### Minimum direct gap, electron affinity and surface energy of films with (11-20) faces

For 8 films with (11-20) faces the table gives minimum direct gap, electron affinity and surface energy, each value calculated at the PBE+D4 level with CP2K.

```
crystal	crystal structure	film	minimum direct gap (eV)	electron affinity (eV)	surface energy (J/m²)
KBrO3(11-20)	R3m	8.9 Å	3.851	2.691	0.237
ZnCdTe2(11-20)	P3m1	6.8 Å	2.067	3.366	0.345
GaInSbN(11-20)	P3m1	7.8 Å	0.359	4.302	0.388
CdSe(11-20)	wurtzite	10.8 Å	1.440	4.375	0.410
Li4SeS(11-20)	R-3m	4.2 Å	3.267	2.003	0.569
CaCdF4(11-20)	R-3m	3.8 Å	4.237	3.329	0.606
AlGaInAs3(11-20)	P3m1	4.1 Å	1.878	3.655	0.654
B2SbAs(11-20)	R3m	3.5 Å	1.564	3.935	1.189
```

If you sort by minimum direct gap, the electron affinities tend to drop as you go, so a larger minimum direct gap mostly goes with a smaller electron affinity. The tendency does not hold for every pair. CaCdF4(11-20) has the larger minimum direct gap (4.237 eV against 3.267 eV for Li4SeS(11-20)), yet its electron affinity of 3.329 eV is larger than that of Li4SeS(11-20), at 2.003 eV. CdSe(11-20) comes out with the largest electron affinity in the table, 4.375 eV, while Li4SeS(11-20) has the smallest, 2.003 eV.